### Calculated elastic constant C33, transverse speed of sound and maximum zone-centre phonon frequency without LO shift for crystals that contain lithium

For 11 crystals that contain lithium, the elastic constant C33, transverse speed of sound and maximum zone-centre phonon frequency without LO shift were calculated at the PET-OMat-S level in UPET. The results are tabulated below.

```
crystal,C33 (GPa),transverse speed of sound (km/s),"max. phonon at Γ, no LO shift (cm⁻¹)"
LiCu2H6 (P321),132,3.067,1428.13
LiGaS2 (I-42d),65,2.892,366.65
Li2Cr3SeO8 (R-3m),260,4.069,587.58
Li2InBS4 (I-4),61,2.605,603.85
Li2TaPO6 (R-3),325,4.638,902.28
LiLaNi (P-62m),73,1.812,372.58
LiY2ZnIn2 (P-6m2),62,2.266,389.58
LiHf2 (I4/mmm),29,1.718,359.11
LiScC2 (P4/nmm),239,4.992,1455.96
LiZrSiP (P4/nmm),125,4.359,497.59
NaLi2LaSb2 (P-3m1),64,2.515,334.71
```

In most cases, the crystals with the higher maximum zone-centre phonon frequency without LO shift also showed the higher transverse speed of sound. LiCu2H6 and LiZrSiP went against this trend. LiCu2H6 had the higher maximum zone-centre phonon frequency without LO shift of the two (1428.13 cm⁻¹ against 497.59 cm⁻¹), yet its transverse speed of sound was lower: 3.067 km/s against 4.359 km/s. Another departure from the tendency was recorded for LiLaNi against NaLi2LaSb2. Although LiLaNi had the higher maximum zone-centre phonon frequency without LO shift of the two (372.58 cm⁻¹ versus 334.71 cm⁻¹), its transverse speed of sound was lower than that of NaLi2LaSb2 (1.812 km/s versus 2.515 km/s).

These calculations did not establish whether every crystal listed could be made. Some of them existed only on paper.